**Films that contain germanium: electron affinity and ionisation energy**

The electron affinity and ionisation energy given here for 6 films that contain germanium are computed values. They come from PBEsol+D3(BJ) calculations carried out with GPAW. Before these calculations, all structures had been relaxed with PBE.

```
crystal          crystal structure    film  electron affinity (eV)  ionisation energy (eV)
CaAl2Ge2(11-20)              P-3m1   8.4 Å                     3.5                    3.88
Ge2Sn2C(010)                    Cm   7.9 Å                     4.2                    4.32
Si2GeC(11-20)                 P3m1   3.5 Å                     4.5                    4.56
HgGeAsN(11-20)                P3m1   5.8 Å                     4.8                    4.83
SiGeO4(100)                   Cmmm  15.3 Å                     5.6                    7.92
GeO2(100)                   rutile   9.0 Å                     6.4                    8.34
```

Of all crystals listed, GeO2(100) has the highest ionisation energy (8.34 eV). CaAl2Ge2(11-20) has the lowest ionisation energy (3.88 eV). The ranking by electron affinity matches the ranking by ionisation energy without exception.